PBEsol calculations in VASP 6.6.1 gave the volume per atom, minimum direct gap and density listed here for 10 crystals that contain lanthanum.

| crystal | structure | volume per atom (Å³) | minimum direct gap (eV) | density (g/cm³) |
|---|---|---|---|---|
| LaCuSe2 | R-3m | 32.57 | 2.2 | 4.59 |
| NaLaMg4Bi4 | P2/m | 30.07 | 0.5 | 6.05 |
| LaTlS2 | R-3m | 28.01 | 2.4 | 6.04 |
| LaSeF | P6_3/mmc | 20.45 | 1.6 | 6.41 |
| LaYO3 | cubic perovskite | 15.54 | 2.0 | 5.89 |
| LaAl2Bi5O12 | Cm | 14.74 | 2.8 | 8.06 |
| La2ReO5 | I4/m | 14.73 | 1.0 | 7.67 |
| NaLaTa2O7 | I-4m2 | 14.65 | 2.4 | 6.55 |
| La4Zr2HfO12 | R-3 | 13.43 | 4.1 | 7.21 |
| LaScTa2O8 | P2 | 12.64 | 4.0 | 7.37 |

In most pairs of crystals, the one with the larger volume per atom had the lower density. Against this tendency, LaAl2Bi5O12 had a larger volume per atom than La4Zr2HfO12 (14.74 Å³ and 13.43 Å³) but a higher density (8.06 g/cm³ and 7.21 g/cm³).

Even though its atoms took up more space, LaAl2Bi5O12 was denser than La4Zr2HfO12. The reason was the heavier average atom of LaAl2Bi5O12, 71 u compared with 58 u, since density equals mean atomic mass over volume per atom. NaLaMg4Bi4 and LaYO3 were a further exception: NaLaMg4Bi4 had the larger volume per atom (30.07 Å³ against 15.54 Å³), yet its density was higher than that of LaYO3 (6.05 g/cm³ against 5.89 g/cm³). The largest volume per atom was found for LaCuSe2, at 32.57 Å³. The smallest volume per atom was that of LaScTa2O8, at 12.64 Å³.